## Table of Young's modulus and lattice parameter b for crystals of space group Pmmm

The following table summarises Young's modulus and lattice parameter b for 9 crystals of space group Pmmm. The values were computed in the unnamed code at the LDA level.

| crystal | Young's modulus (GPa) | b (Å) |
|---|---|---|
| BaCaTiRuO6 | 242.1 | 5.4626 |
| Sc2AlInN4 | 374.9 | 4.4249 |
| ScAl2InN4 | 381.9 | 4.3248 |
| MnInNiRh | 194.3 | 3.9738 |
| Mn2FeCo | 258.3 | 3.9008 |
| MnAlNiRh | 199.9 | 3.8962 |
| MnAlNiIr | 225.1 | 3.8632 |
| MnGaNiRh | 216.8 | 3.8174 |
| InNiCuPd | 186.3 | 3.7642 |

A general tendency is seen: as the Young's modulus becomes higher, the lattice parameter b mostly becomes larger too. An exception is seen for MnAlNiIr and MnInNiRh: MnAlNiIr has the higher Young's modulus of the two (225.1 GPa against 194.3 GPa), yet its lattice parameter b is smaller (3.8632 Å against 3.9738 Å). The 5 crystals that contain nickel have a mean Young's modulus of 204.5 GPa, the others one of 314.3 GPa. The Young's modulus is highest for ScAl2InN4, with 381.9 GPa, and lowest for InNiCuPd, with 186.3 GPa. Steps down the group do not change the Young's modulus monotonically, as the series MnAlNiRh 199.9 GPa, MnGaNiRh 216.8 GPa, MnInNiRh 194.3 GPa shows.